**Calculated net spin moment per atom and formation energy of crystals that contain manganese**

Using VASP 6.6.1 with PBEsol, we obtained the net spin moment per atom and formation energy of 8 crystals that contain manganese, listed below.

```
crystal      structure  net moment per atom (μB)  formation energy (eV/atom)
YScMn2O6         P-3m1                       0.8                       -2.67
Ba3Sr3Mn2N6        P-6                       0.1                       -0.79
Mn2Se3            R-3c                       0.0                       -0.42
Mn3Co2Ni7         P2/m                       1.1                       -0.04
MnCo6Pt          Fm-3m                       1.5                        0.04
MnInCu4         P6_3mc                       0.7                        0.06
SrMnIn2         P4/nmm                       0.0                        0.07
MnInCu2        Heusler                       0.9                        0.09
```

Here the net spin moment per atom and the formation energy appear largely unrelated.